In the table that follows, 11 crystals with the cubic perovskite structure that contain oxygen are listed together with their minimum direct gap, mean nearest-neighbour distance and density. These values were not measured but calculated, with revTPSS in VASP. No calculation was needed for the mean atomic mass, which was obtained from the formula of each crystal.

| crystal | minimum direct gap (eV) | mean atomic mass (u) | mean nearest-neighbour distance (Å) | density (g/cm³) |
|---|---|---|---|---|
| HfPbO3 | 2.4 | 86.74 | 2.23 | 10.2 |
| LaLuO3 | 1.5 | 72.38 | 2.25 | 8.3 |
| PbZrO3 | 2.4 | 69.28 | 2.26 | 7.9 |
| KTaO3 | 2.8 | 53.61 | 2.17 | 6.9 |
| CaHfO3 | 4.1 | 53.31 | 2.21 | 6.5 |
| BaTiO3 | 2.0 | 46.64 | 2.17 | 6.0 |
| LaScO3 | 2.8 | 46.37 | 2.20 | 5.7 |
| SrZrO3 | 3.7 | 45.37 | 2.25 | 5.2 |
| SrTiO3 | 2.3 | 36.70 | 2.13 | 5.0 |
| CaTiO3 | 2.4 | 27.19 | 2.10 | 3.9 |
| ScAlO3 | 2.4 | 23.99 | 1.96 | 4.2 |

Among the crystals of the table, PbZrO3 had the largest mean nearest-neighbour distance, at 2.26 Å, and ScAlO3 the smallest, at 1.96 Å. The mean nearest-neighbour distance and the mean atomic mass went largely together: a larger mean nearest-neighbour distance usually came with a higher mean atomic mass. One exception was SrZrO3: its mean nearest-neighbour distance was larger than that of KTaO3 (2.25 Å against 2.17 Å), yet its mean atomic mass, 45.37 u, was lower than the 53.61 u of KTaO3.